For 11 crystals of space group C2/m we calculated the formation energy, density and effective hole mass with r2SCAN, using VASP. The results are collected in the table below.

| crystal | formation energy (eV/atom) | density (g/cm³) | hole mass (mₑ) |
|---|---|---|---|
| Na7Ag2P3 | -0.27 | 1.8 | 1.151 |
| NaPSe2 | -0.58 | 3.3 | 1.255 |
| Ca2HgC3N6 | -0.57 | 3.8 | 0.923 |
| Na2Ag7P3 | 0.03 | 4.2 | 0.666 |
| Sc3GaN4 | -1.67 | 4.9 | 0.468 |
| Y5Al3N8 | -1.55 | 5.2 | 0.482 |
| YSc4InN6 | -1.77 | 5.3 | 0.485 |
| Sc5In2N7 | -1.54 | 5.5 | 0.894 |
| YGaN2 | -1.01 | 6.2 | 0.589 |
| In2CoAg3O6 | -1.15 | 7.3 | 1.019 |
| MgZn3W4N8 | -0.60 | 11.3 | 0.570 |

Of the crystals listed, NaPSe2 has the largest effective hole mass (1.255 mₑ) and Sc3GaN4 has the smallest effective hole mass (0.468 mₑ). In most rows, a higher formation energy is paired with a larger effective hole mass. Treat this as a tendency, not a rule. When Na2Ag7P3 and NaPSe2 are compared, the tendency is reversed: Na2Ag7P3 has the higher formation energy, 0.03 eV/atom against -0.58 eV/atom, yet its effective hole mass is smaller, 0.666 mₑ against 1.255 mₑ. Group the rows into the 7 crystals that contain nitrogen and the rest. The first group has a mean effective hole mass of 0.630 mₑ, the second a mean of 1.023 mₑ.